### Crystals of two elements: extinction coefficient at 589 nm and refractive index at 589 nm

The table lists the extinction coefficient at 589 nm and refractive index at 589 nm of 7 crystals of two elements. The values were calculated with LDA in Elk. Structure relaxation was done earlier, with r2SCAN. Unlike the other values, the mean atomic mass follows directly from the formula.

| crystal | structure | extinction coefficient at 589 nm | mean atomic mass (u) | refractive index at 589 nm |
|---|---|---|---|---|
| MoSi2 | P6_222 | 2.802 | 51 | 4.95 |
| InTe | I4/mcm | 1.979 | 121 | 4.95 |
| W2Si | P-31m | 2.761 | 132 | 4.89 |
| TiIr | CsCl type | 2.285 | 120 | 3.96 |
| Hf5Si3 | P6_3/mcm | 3.033 | 122 | 3.46 |
| Ti5Si3 | P6_3/mcm | 3.286 | 40 | 2.96 |
| TaAg | CsCl type | 3.053 | 144 | 2.39 |

With a refractive index at 589 nm of 4.95, InTe is close to W2Si at 4.89. Yet the extinction coefficient at 589 nm of InTe is 1.979, against 2.761 for W2Si. Most crystals with a higher refractive index at 589 nm show a lower extinction coefficient at 589 nm. MoSi2 goes against this tendency when set beside TiIr. Its refractive index at 589 nm is higher (4.95 against 3.96). Its extinction coefficient at 589 nm is higher (2.802 against 2.285).